The table below gives the mean nearest-neighbour distance, longitudinal speed of sound and shear modulus of 8 crystals of space group Pm-3m. All values were obtained from PBEsol calculations carried out in VASP.

```
crystal,mean nearest-neighbour distance (Å),longitudinal speed of sound (km/s),shear modulus (GPa)
CsK3Cl4,3.2379,3.45,8.58
Ba3PbF8,2.5987,4.17,25.15
Mg8GeSn3,2.8388,4.89,29.08
Sr3CaF8,2.4213,5.49,35.56
La4Se3S,2.9840,4.51,37.58
NaLi3F4,2.1105,6.88,44.86
Ge4Te3Se,2.9137,4.33,45.09
Sc3MnS4,2.5645,6.70,54.88
```

The mean nearest-neighbour distance broadly decreases as the longitudinal speed of sound increases across the table. The comparison of La4Se3S with Ba3PbF8 runs counter to this trend. Although La4Se3S has the higher longitudinal speed of sound of the two (4.51 km/s against 4.17 km/s), its mean nearest-neighbour distance is larger (2.9840 Å against 2.5987 Å). CsK3Cl4 shows the largest mean nearest-neighbour distance (3.2379 Å) and NaLi3F4 the smallest (2.1105 Å).